Densities of states near the Fermi level computed for crystals that contain cobalt

Table 1 gives calculated values of densities of states near the Fermi level for 10 crystals that contain cobalt. The calculations used r2SCAN and were run in Quantum ESPRESSO 7.5. Before these calculations, all structures had been relaxed with PBE. The mean atomic mass is included for reference. It is obtained from the formula rather than computed.

```json
[
  {"crystal": "TaNbCo6", "structure": "P4/mmm", "DOS within 0.2 eV of the Fermi level (states/eV per atom)": 0.9, "mean atomic mass (u)": 78},
  {"crystal": "Co3PtSi4", "structure": "R3", "DOS within 0.2 eV of the Fermi level (states/eV per atom)": 0.4, "mean atomic mass (u)": 61},
  {"crystal": "CoNi2Si6", "structure": "P-3m1", "DOS within 0.2 eV of the Fermi level (states/eV per atom)": 0.2, "mean atomic mass (u)": 38},
  {"crystal": "TaCo2", "structure": "cubic Laves", "DOS within 0.2 eV of the Fermi level (states/eV per atom)": 0.9, "mean atomic mass (u)": 100},
  {"crystal": "CoAg", "structure": "WC type", "DOS within 0.2 eV of the Fermi level (states/eV per atom)": 0.5, "mean atomic mass (u)": 83},
  {"crystal": "CoIr2Si6", "structure": "P-3m1", "DOS within 0.2 eV of the Fermi level (states/eV per atom)": 0.3, "mean atomic mass (u)": 68},
  {"crystal": "TaAlCoNi", "structure": "P4mm", "DOS within 0.2 eV of the Fermi level (states/eV per atom)": 0.6, "mean atomic mass (u)": 81},
  {"crystal": "Fe2CoPd", "structure": "P4/mmm", "DOS within 0.2 eV of the Fermi level (states/eV per atom)": 0.4, "mean atomic mass (u)": 69},
  {"crystal": "Ta2Co", "structure": "I4/mcm", "DOS within 0.2 eV of the Fermi level (states/eV per atom)": 0.9, "mean atomic mass (u)": 140},
  {"crystal": "CoNiPtSi6", "structure": "Imm2", "DOS within 0.2 eV of the Fermi level (states/eV per atom)": 0.2, "mean atomic mass (u)": 53}
]
```

Where the mean atomic mass is higher, the density of states near the Fermi level is usually higher as well. CoAg runs against this tendency when compared with TaNbCo6. Its mean atomic mass is higher, with 83 u as opposed to 78 u. Its density of states near the Fermi level, however, is lower, with 0.5 states/eV per atom as opposed to 0.9 states/eV per atom. Averaged over the 4 crystals that contain tantalum, the density of states near the Fermi level is 0.8 states/eV per atom. For the rest of the table the mean is 0.3 states/eV per atom.